## Computed values of shear modulus and minimum direct gap for crystals of two elements

For 16 crystals of two elements, the shear modulus and minimum direct gap were calculated with r2SCAN+rVV10 using VASP 6.6.1. The results are collected in the following table. The mean atomic mass listed in the table is not a calculated result. It follows directly from the chemical formula.

| crystal | structure | mean atomic mass (u) | shear modulus (GPa) | minimum direct gap (eV) |
|---|---|---|---|---|
| CrSi2 | P6_422 | 36.1 | 178.85 | 0.791 |
| ScN | NiAs type | 29.5 | 135.53 | 0.349 |
| YN | NiAs type | 51.5 | 95.37 | 0.661 |
| SnC | zinc blende | 65.4 | 93.10 | 0.996 |
| WO2 | P6_3/mmc | 71.9 | 69.69 | 1.702 |
| Si7Sn | I-42m | 39.4 | 60.35 | 0.771 |
| YN | P6_3/mmc | 51.5 | 54.29 | 1.350 |
| BP | R3m | 20.9 | 47.12 | 1.048 |
| CdF2 | fluorite | 50.1 | 35.92 | 4.185 |
| SrF2 | fluorite | 41.9 | 35.65 | 7.590 |
| PtS2 | CdI2 type | 86.4 | 35.15 | 1.018 |
| HgF2 | fluorite | 79.5 | 20.90 | 1.381 |
| NaF | P6_3/mmc | 21.0 | 15.05 | 6.303 |
| CdSe | wurtzite | 95.7 | 13.94 | 1.060 |
| RbAu | CsCl type | 141.2 | 10.14 | 1.744 |
| CO2 | rutile | 14.7 | 6.19 | 7.650 |

In most cases, a crystal with a higher shear modulus has a smaller minimum direct gap. The tendency does not hold for WO2 and PtS2. Although the shear modulus of WO2 is higher (69.69 GPa, compared with 35.15 GPa), its minimum direct gap of 1.702 eV is larger than the 1.018 eV of PtS2. The same departure is seen for CdF2 relative to CdSe. Although CdF2 has the higher shear modulus (35.92 GPa against 13.94 GPa for CdSe), its minimum direct gap, 4.185 eV, is larger than that of CdSe, which is 1.060 eV.